## Density of states near the Fermi level, distance to the site's neighbours and change in volume per atom of point defects in crystals that contain antimony

Calculations with PBEsol in VASP were carried out for 14 point defects in crystals that contain antimony, and the resulting density of states near the Fermi level, distance to the site's neighbours and change in volume per atom are collected in the table.

```json
[
  {"crystal": "YSb", "crystal structure": "rock salt", "defect": "S-doped, cell of 32 atoms", "DOS within 0.4 eV of the Fermi level (states/eV per atom)": 0.18, "mean distance to neighbours (Å)": 2.96, "change in volume (%)": -1.662},
  {"crystal": "CaZn2Sb2", "crystal structure": "P-3m1", "defect": "As-doped, cell of 30 atoms", "DOS within 0.4 eV of the Fermi level (states/eV per atom)": 0.06, "mean distance to neighbours (Å)": 2.55, "change in volume (%)": -1.577},
  {"crystal": "Nb6BiSb", "crystal structure": "Pm-3", "defect": "Si-doped, cell of 32 atoms", "DOS within 0.4 eV of the Fermi level (states/eV per atom)": 0.78, "mean distance to neighbours (Å)": 2.86, "change in volume (%)": -1.068},
  {"crystal": "Ga2InSb2As", "crystal structure": "P3m1", "defect": "P-doped, cell of 24 atoms", "DOS within 0.4 eV of the Fermi level (states/eV per atom)": 0.10, "mean distance to neighbours (Å)": 2.52, "change in volume (%)": -0.878},
  {"crystal": "Na2Zn2SbAs", "crystal structure": "P4mm", "defect": "12.5% Li", "DOS within 0.4 eV of the Fermi level (states/eV per atom)": 0.14, "mean distance to neighbours (Å)": 2.67, "change in volume (%)": -0.528},
  {"crystal": "GeSb2Te4", "crystal structure": "R-3m", "defect": "Al-doped, cell of 28 atoms", "DOS within 0.4 eV of the Fermi level (states/eV per atom)": 0.46, "mean distance to neighbours (Å)": 2.85, "change in volume (%)": -0.142},
  {"crystal": "AlGa3Sb2As2", "crystal structure": "R3m", "defect": "25% Ge", "DOS within 0.4 eV of the Fermi level (states/eV per atom)": 0.15, "mean distance to neighbours (Å)": 2.49, "change in volume (%)": 0.002},
  {"crystal": "Sb2Te3", "crystal structure": "Immm", "defect": "8.33% Bi", "DOS within 0.4 eV of the Fermi level (states/eV per atom)": 0.57, "mean distance to neighbours (Å)": 3.14, "change in volume (%)": 0.225},
  {"crystal": "GaInSbAs", "crystal structure": "R3m", "defect": "Si-doped, cell of 28 atoms", "DOS within 0.4 eV of the Fermi level (states/eV per atom)": 0.16, "mean distance to neighbours (Å)": 2.53, "change in volume (%)": 0.417},
  {"crystal": "SrAg4Sb2", "crystal structure": "R-3m", "defect": "Bi-doped, cell of 28 atoms", "DOS within 0.4 eV of the Fermi level (states/eV per atom)": 0.18, "mean distance to neighbours (Å)": 3.10, "change in volume (%)": 0.596},
  {"crystal": "Ga5Sb3As2", "crystal structure": "R3m", "defect": "6.67% Ge", "DOS within 0.4 eV of the Fermi level (states/eV per atom)": 0.18, "mean distance to neighbours (Å)": 2.61, "change in volume (%)": 0.969},
  {"crystal": "AuSb2", "crystal structure": "Pa-3", "defect": "12.5% Bi", "DOS within 0.4 eV of the Fermi level (states/eV per atom)": 0.42, "mean distance to neighbours (Å)": 2.87, "change in volume (%)": 1.378},
  {"crystal": "Ag3Sb", "crystal structure": "Pmmn", "defect": "4.17% Pb", "DOS within 0.4 eV of the Fermi level (states/eV per atom)": 0.27, "mean distance to neighbours (Å)": 3.12, "change in volume (%)": 2.734},
  {"crystal": "AlBSb2", "crystal structure": "R3m", "defect": "Si-doped, cell of 28 atoms", "DOS within 0.4 eV of the Fermi level (states/eV per atom)": 0.17, "mean distance to neighbours (Å)": 2.69, "change in volume (%)": 3.084}
]
```

On the whole, density of states near the Fermi level increases along with distance to the site's neighbours: where the distance to the site's neighbours is larger, the density of states near the Fermi level is usually higher too. A counterexample is given by Bi-doped SrAg4Sb2 and Al-doped GeSb2Te4. Although Bi-doped SrAg4Sb2 has the larger distance to the site's neighbours (3.10 Å against 2.85 Å), a lower density of states near the Fermi level is obtained for it (0.18 states/eV per atom against 0.46 states/eV per atom).